## Calculated minimum direct gaps of crystals of two elements

We consider 10 crystals of two elements. Their minimum direct gaps, given in the table, are results of WC calculations carried out in FLEUR. The geometries were not optimized anew: they had been relaxed beforehand with LDA. The mean atomic mass in the table is not a result of the calculations. It follows directly from the chemical formula.

```json
[
  {"crystal": "Ge3N4", "structure": "Fd-3m", "minimum direct gap (eV)": 2.2, "mean atomic mass (u)": 39.13},
  {"crystal": "CdSe", "structure": "zinc blende", "minimum direct gap (eV)": 0.5, "mean atomic mass (u)": 95.69},
  {"crystal": "FeAs2", "structure": "Pnnm", "minimum direct gap (eV)": 0.5, "mean atomic mass (u)": 68.56},
  {"crystal": "Zr3N4", "structure": "Fd-3m", "minimum direct gap (eV)": 0.6, "mean atomic mass (u)": 47.10},
  {"crystal": "InP", "structure": "zinc blende", "minimum direct gap (eV)": 0.7, "mean atomic mass (u)": 72.90},
  {"crystal": "OsAs2", "structure": "Pnnm", "minimum direct gap (eV)": 0.9, "mean atomic mass (u)": 113.36},
  {"crystal": "Li2S", "structure": "antifluorite", "minimum direct gap (eV)": 4.4, "mean atomic mass (u)": 15.31},
  {"crystal": "MoSn2", "structure": "P6_222", "minimum direct gap (eV)": 0.3, "mean atomic mass (u)": 111.12},
  {"crystal": "TiO2", "structure": "P4_2/mnm", "minimum direct gap (eV)": 1.9, "mean atomic mass (u)": 26.62},
  {"crystal": "SiO2", "structure": "Fd-3m", "minimum direct gap (eV)": 5.6, "mean atomic mass (u)": 20.03}
]
```

The mean atomic mass and the minimum direct gap tend to move in opposite directions: where the mean atomic mass is higher, the minimum direct gap is mostly smaller. The tendency does not hold in every case. Compare OsAs2 and FeAs2: the former has the higher mean atomic mass (113.36 u against 68.56 u), but its minimum direct gap is larger (0.9 eV against 0.5 eV). Of the crystals in the table, SiO2 has the largest minimum direct gap, at 5.6 eV, and MoSn2 the smallest, at 0.3 eV.